Each row is one of 12 films with (110) faces that contain oxygen, with its calculated ionisation energy, electron affinity and mean nearest-neighbour distance. The method was HSE06, and the program was the unnamed code.

| crystal | crystal structure | film | ionisation energy (eV) | electron affinity (eV) | mean nearest-neighbour distance (Å) |
|---|---|---|---|---|---|
| TiO2(110) | Pbcn | 3.5 Å | 8.7 | 3.8 | 1.776 |
| Mg2V2O7(110) | C2/m | 15.1 Å | 8.5 | 4.1 | 1.755 |
| SnO2(110) | Pbcn | 7.3 Å | 8.4 | 5.3 | 1.989 |
| Co2As2O7(110) | C2/m | 5.0 Å | 7.9 | 4.1 | 1.742 |
| HfO2(110) | P2_1/c | 3.6 Å | 7.5 | 2.1 | 1.980 |
| NbBiO4(110) | Cmc2_1 | 11.3 Å | 7.3 | 3.4 | 1.966 |
| Ti3Pb2O8(110) | C2/m | 5.3 Å | 6.4 | 2.2 | 1.907 |
| YTaO4(110) | C2/c | 9.5 Å | 6.2 | 1.0 | 1.949 |
| LaNbO4(110) | C2/c | 14.6 Å | 6.2 | 0.9 | 1.944 |
| MoO2(110) | fluorite | 8.7 Å | 4.9 | 2.9 | 2.051 |
| Ba4P2O(110) | Cmce | 6.5 Å | 2.8 | 1.5 | 2.740 |
| Ba3ZnN2O(110) | P4/mmm | 11.5 Å | 2.7 | 1.4 | 2.255 |

No crystal in the table exceeds Ba4P2O(110) in mean nearest-neighbour distance, at 2.740 Å. None falls below Co2As2O7(110), at 1.742 Å. Where the ionisation energy is higher, the mean nearest-neighbour distance is mostly smaller. Exceptions exist. Take SnO2(110): its ionisation energy, 8.4 eV, is higher than that of Ti3Pb2O8(110), 6.4 eV. Yet its mean nearest-neighbour distance, 1.989 Å, is larger than that of Ti3Pb2O8(110), 1.907 Å. HfO2(110) and LaNbO4(110) likewise go against the tendency. With 7.5 eV, HfO2(110) has the higher ionisation energy of the two. LaNbO4(110) has 6.2 eV. Yet the mean nearest-neighbour distance of HfO2(110), 1.980 Å, is larger than that of LaNbO4(110), 1.944 Å.